### Worked example: Young's modulus, maximum zone-centre phonon frequency without LO shift and volume per atom of crystals of space group P2/m

In this exercise we work with 8 crystals of space group P2/m, whose Young's modulus, maximum zone-centre phonon frequency without LO shift and volume per atom were computed at the SevenNet-0+D3(BJ) level in SevenNet. Only the mean atomic mass was obtained without calculation, simply from the formula.

```
crystal,Young's modulus (GPa),mean atomic mass (u),"max. phonon at Γ, no LO shift (cm⁻¹)",volume per atom (Å³)
Li6LaYAs4,85.98,47.43,405.10,17.6
ZrSnS4,45.23,56.36,316.54,21.8
ZrHf2TiS8,63.21,62.71,338.19,20.7
Hf3TiS8,64.95,69.98,341.02,20.6
Li6LaYBi4,42.42,92.11,337.09,22.5
HfPtSe4,37.37,114.91,204.05,21.7
BiSbTeSe2,38.49,123.26,173.59,28.9
BiSbTe3,35.98,142.71,156.93,32.5
```

Of all entries, Li6LaYAs4 shows the highest Young's modulus (85.98 GPa), while BiSbTe3 shows the lowest (35.98 GPa). Next, set maximum zone-centre phonon frequency without LO shift against Young's modulus. On the whole, the crystals with a higher maximum zone-centre phonon frequency without LO shift are those with a higher Young's modulus. Li6LaYBi4 runs against this trend. Its maximum zone-centre phonon frequency without LO shift is higher than that of ZrSnS4 (337.09 cm⁻¹ against 316.54 cm⁻¹), yet its Young's modulus is lower (42.42 GPa against 45.23 GPa). Both ZrHf2TiS8 and Li6LaYBi4 have close values of maximum zone-centre phonon frequency without LO shift (338.19 cm⁻¹ and 337.09 cm⁻¹), yet ZrHf2TiS8 has a Young's modulus of 63.21 GPa and Li6LaYBi4 one of 42.42 GPa. If only the 3 crystals that contain bismuth are taken, the mean Young's modulus is 38.96 GPa. Without them it is 59.35 GPa.